Calculated band gaps of crystals that contain oxygen

The table lists band gaps for 10 crystals that contain oxygen, calculated with AM05+U in VASP 6.6.1. All structures had been relaxed with r2SCAN before these calculations. The mean atomic mass follows directly from the formula of each crystal and is not a result of the calculations.

```
crystal             band gap (eV)  mean atomic mass (u)
CaMnC2O6 (R-3)                3.8                  21.5
TiSi2O6 (C222)                4.5                  22.2
TiAl2O5 (Cmcm)                3.4                  22.7
Si2GeO6 (C222)                4.8                  25.0
ZrTiAl4O10 (Amm2)             3.6                  25.4
MgZnO2 (P3m1)                 2.3                  30.4
TiSnO3 (P2_1/m)               2.4                  42.9
La3Al2FeO9 (Cmmm)             1.5                  44.7
Ba2NbFeO6 (P4/mmm)            0.0                  51.9
PbTiO3 (P2_1/m)               3.0                  60.6
```

A higher mean atomic mass mostly goes with a smaller band gap in this set. An exception is Si2GeO6: its mean atomic mass is higher than that of CaMnC2O6 (25.0 u against 21.5 u), but its band gap is larger (4.8 eV against 3.8 eV). Of all entries, Si2GeO6 has the largest band gap, 4.8 eV, and Ba2NbFeO6 the smallest band gap, 0.0 eV.